Crystals that contain niobium and their formation energy and density of states near the Fermi level

The table below lists formation energy and density of states near the Fermi level for 18 crystals that contain niobium, all calculated with revPBE in SIESTA.

| crystal | formation energy (eV/atom) | DOS within 0.2 eV of the Fermi level (states/eV per atom) |
|---|---|---|
| NbMo2 (CdI2 type) | 0.29 | 0.9 |
| NbRe2 (CdI2 type) | 0.12 | 0.8 |
| NbV (CsCl type) | 0.05 | 1.9 |
| Nb2Si3C5 (R3m) | 0.05 | 0.4 |
| TaNb (CsCl type) | 0.00 | 1.5 |
| NbWMo3 (Fmm2) | −0.05 | 0.5 |
| NbWMo2 (P2/m) | −0.07 | 0.5 |
| NbVMo2 (P2/m) | −0.07 | 0.8 |
| TaNbMo2 (P2/m) | −0.09 | 0.7 |
| Zr2Nb2WC5 (R-3m) | −0.60 | 0.3 |
| TaNbC2 (P4/mmm) | −0.65 | 0.3 |
| Nb5C2N3 (C2/m) | −0.91 | 0.4 |
| TaNb3P4 (Imm2) | −0.98 | 0.2 |
| NbP (WC type) | −1.01 | 0.3 |
| NbN (WC type) | −1.22 | 0.1 |
| TiTaNb2N4 (R3m) | −1.23 | 0.5 |
| ZrNbN2 (P-6m2) | −1.44 | 0.4 |
| Hf3NbN4 (P4/mmm) | −1.60 | 0.3 |

The formation energy ranges from −1.60 eV/atom for Hf3NbN4 to 0.29 eV/atom for NbMo2. Crystals with a higher formation energy tend to have a higher density of states near the Fermi level as well. Against the trend, Zr2Nb2WC5 combines a higher formation energy than TiTaNb2N4 (−0.60 eV/atom versus −1.23 eV/atom) with a lower density of states near the Fermi level (0.3 states/eV per atom versus 0.5 states/eV per atom). A mean formation energy of −1.28 eV/atom holds for the 5 crystals that contain nitrogen. For the remaining crystals it is −0.23 eV/atom.